Values of formation energy, Young's modulus and transverse speed of sound calculated for crystals of space group Pmmm

Calculated values of formation energy, Young's modulus and transverse speed of sound for 19 crystals of space group Pmmm are collected in the table. All calculations used MACE-MPA-0 and were run in MACE 0.3.16. Some of the crystals considered exist only on paper, and calculations of this kind cannot show whether all of them can be made.

| crystal | formation energy (eV/atom) | Young's modulus (GPa) | transverse speed of sound (km/s) |
|---|---|---|---|
| MnRu3 | 0.0743 | 379 | 3.73 |
| Ti3NbN4 | -1.5763 | 361 | 4.81 |
| ZrHf3PC3 | -0.9425 | 334 | 3.63 |
| SnSiO4 | -2.0739 | 287 | 4.48 |
| MnFe2Ni7Ru2 | -0.0031 | 273 | 3.41 |
| TaNbAl12Mo2 | -0.3614 | 249 | 4.29 |
| Ti3TaO8 | -3.1127 | 232 | 3.98 |
| CoCuPt2 | -0.1158 | 219 | 2.31 |
| MnCoPd2 | -0.0690 | 184 | 2.72 |
| Cd2Co3Ni3C2 | 0.0971 | 176 | 2.76 |
| HfWSiGe | -0.0583 | 161 | 2.26 |
| Ti3NbSi2Ge2 | -0.4370 | 132 | 2.93 |
| NiCu2Pd3Sn2 | -0.2753 | 125 | 2.15 |
| MnCu3 | 0.0732 | 124 | 2.39 |
| BaSrCuO3 | -2.1150 | 118 | 2.84 |
| NbCoCuAg | 0.2465 | 106 | 2.04 |
| ThLaZn4 | -0.3211 | 73 | 1.90 |
| Ca3SnSe4 | -1.6198 | 70 | 2.56 |
| InCuAu2 | -0.0762 | 48 | 1.12 |

The lowest transverse speed of sound, 1.12 km/s, belongs to InCuAu2, and the highest, 4.81 km/s, to Ti3NbN4. Crystals with a higher Young's modulus tend to have a higher transverse speed of sound as well.

Compared with BaSrCuO3, CoCuPt2 has a higher Young's modulus (219 GPa against 118 GPa) but a lower transverse speed of sound (2.31 km/s against 2.84 km/s), contrary to the trend. Splitting the table into the 6 crystals that contain copper and the rest gives a mean transverse speed of sound of 2.14 km/s for the first group and 3.34 km/s for the second.